Table of Drude plasma energy, volume per atom and density for crystals that contain silver

PBEsol calculations in VASP supply the Drude plasma energy, volume per atom and density for the 14 crystals that contain silver of this table.

```
crystal	Drude plasma energy (eV)	volume per atom (Å³)	density (g/cm³)
TiCu4Ag (F-43m)	3.61	12.977	8.74
AgPt3 (Cu3Au type)	6.61	15.261	18.85
AgPdSnSb (P3m1)	6.31	21.396	8.82
Ag2O (CdI2 type)	4.84	13.674	9.38
TaAgW2 (Cmm2)	5.50	16.355	16.66
Cu2AgIr (I-4m2)	3.03	13.453	13.18
NiAgRu2 (P4/mmm)	6.46	13.408	11.42
Ag3Pd (Cu3Au type)	7.31	16.033	11.13
Co2AgIr (Pmm2)	4.65	13.193	13.15
Cu2AgIr (C2/m)	5.16	13.591	13.05
Ag2F (CdI2 type)	4.72	14.325	9.07
AgPd3 (I4/mmm)	4.98	15.009	11.81
InCuAg (Imm2)	8.04	16.464	9.62
LaAg3B2 (P6/mmm)	5.51	15.480	8.66
```

Of the crystals listed, InCuAg has the highest Drude plasma energy, at 8.04 eV, and Cu2AgIr (I-4m2) the lowest, at 3.03 eV. A larger volume per atom mostly goes with a higher Drude plasma energy.

One exception is AgPd3. It has a larger volume per atom than NiAgRu2, 15.009 Å³ against 13.408 Å³, but a lower Drude plasma energy, 4.98 eV against 6.46 eV. With almost equal volume per atom, 13.453 Å³ for Cu2AgIr (I-4m2) and 13.408 Å³ for NiAgRu2, the two differ clearly in Drude plasma energy: 3.03 eV against 6.46 eV. The 3 crystals that contain iridium have a mean Drude plasma energy of 4.28 eV. The others average 5.81 eV.